Density and lattice parameter a calculated for crystals with the zinc-blende structure

For 6 crystals with the zinc-blende structure, the density and lattice parameter a were obtained from PBEsol0 calculations in VASP and are collected in the following table.

| crystal | density (g/cm³) | a (Å) |
|---|---|---|
| CdSe | 5.671 | 6.0743 |
| GaSb | 5.729 | 6.0548 |
| BeTe | 5.163 | 5.6018 |
| ZnS | 4.194 | 5.3639 |
| BAs | 5.324 | 4.7465 |
| SiC | 3.273 | 4.3326 |

The smallest lattice parameter a is obtained for SiC, with 4.3326 Å, and the largest for CdSe, with 6.0743 Å. A higher density is generally accompanied by a larger lattice parameter a, although the trend is not strict. An exception is found for GaSb and CdSe. The density of GaSb is higher (5.729 g/cm³ against 5.671 g/cm³), yet its lattice parameter a is smaller (6.0548 Å against 6.0743 Å).